In the table below, 11 crystals of space group C2/m that contain oxygen are listed together with their minimum direct gaps, which were calculated with PBE using VASP 6.6.1. Relaxation of the crystal structures had been carried out with PBEsol in advance. The mean atomic mass in the table is not a result of the calculations but follows from the formula.

```
crystal     mean atomic mass (u)  minimum direct gap (eV)
Hg6Si2O7                   91.45                    1.785
Hf2N2O                     80.20                    2.286
Zr3HfO8                    48.35                    3.737
Sr2CaTeO6                  43.89                    3.780
Sn2OF5                     43.55                    2.536
BaCO3                      39.47                    4.356
SnCO4                      32.45                    1.443
Sr2MgB2O6                  28.83                    4.812
Sc2Si2O7                   23.46                    4.611
Mg2P2O7                    20.23                    5.717
Li3Al2GaO6                 20.04                    5.476
```

Crystals with a larger minimum direct gap mostly have a lower mean atomic mass. An exception is found in Zr3HfO8 and SnCO4: Zr3HfO8 has the larger minimum direct gap of the two (3.737 eV against 1.443 eV), yet its mean atomic mass is higher than that of SnCO4 (48.35 u against 32.45 u). No statement on whether all of these crystals can be made follows from calculations of this kind, and some of them exist only on paper.